The maximum gap near the Fermi level and maximum atomic spin moment shown below were not measured but calculated, with PBEsol in Quantum ESPRESSO, for 15 point defects in crystals that contain nitrogen.

| crystal | crystal structure | defect | max. gap near the Fermi level (eV) | max. spin moment of an atom (μB) |
|---|---|---|---|---|
| ZnSiN2 | R3m | 7.14% C, −1.2% biaxial strain in the (0001) plane | 0.4 | 0.180 |
| InAlN2 | P3m1 | N interstitial, cell of 37 atoms | 0.4 | 0.207 |
| AlBN2 | Pm | Al vacancy, cell of 31 atoms | 1.1 | 0.144 |
| Si5GeN8 | Pm | N vacancy (site 1 of 8), cell of 27 atoms | 1.4 | 0.064 |
| Al3Ga2InN6 | Cm | Al vacancy (site 3 of 3), cell of 35 atoms | 1.4 | 0.497 |
| Si2GeN4 | Cc | Bi-doped, cell of 28 atoms | 1.4 | 0.157 |
| Al2GaInN4 | Pm | Hg-doped, cell of 32 atoms | 1.6 | 0.149 |
| YInN2 | R-3m | Y vacancy, cell of 27 atoms | 1.6 | 0.278 |
| GaAl3N4 | P-43m | 25% C | 1.7 | 0.351 |
| AlGa2N3 | I-4m2 | Ga vacancy, cell of 29 atoms | 1.9 | 0.453 |
| TiSi5N8 | Pm | O-doped, cell of 28 atoms | 2.2 | 0.297 |
| La2Si3N4O3 | P-42_1m | 16.7% B | 2.5 | 0.121 |
| GaAlN2 | P3m1 | C-doped, cell of 36 atoms | 2.5 | 0.271 |
| LiH2N | I-4 | Li vacancy (14-fold site), cell of 31 atoms | 2.8 | 0.077 |
| CsCSN | Pnma | B-doped, cell of 32 atoms | 3.7 | 0.230 |

If we compare the maximum gap near the Fermi level with the maximum atomic spin moment, no clear pattern appears in these data. If we separate the crystals that contain gallium from the others, we find a mean maximum atomic spin moment of 0.344 μB for these 5 and 0.175 μB for the remaining ones. Of all the crystals listed, the Al vacancy in Al3Ga2InN6 has the largest maximum atomic spin moment (0.497 μB) and the N vacancy in Si5GeN8 the smallest (0.064 μB).